The table below lists the effective hole masses of 7 crystals that contain oxygen, as calculated with vdW-DF-cx in SIESTA. These calculations were based on structures that had earlier been relaxed with PBE. The column of mean atomic mass followed from the formula alone and was not part of the calculated results.

```
crystal         structure  hole mass (mₑ)  mean atomic mass (u)
Mg2TiSiO6              Cm             3.5                  22.1
ScFe3O6                R3             1.5                  30.8
Ba3Mg2ZnB3O9F3         R3             2.3                  36.2
LaSc2GaO6              R3             1.8                  39.5
La5Y3H8O8           P-4m2             0.8                  45.7
LaYTa2O8               P2             2.3                  59.8
HfCd2PbO6            I4/m             3.1                  70.7
```

No crystal in the table exceeded Mg2TiSiO6 in effective hole mass (3.5 mₑ), and none fell below La5Y3H8O8 (0.8 mₑ). Within this table, the mean atomic mass showed no consistent dependence on the effective hole mass. Splitting the table gave a mean effective hole mass of 1.6 mₑ for the 3 crystals that contain lanthanum and of 2.6 mₑ for the others.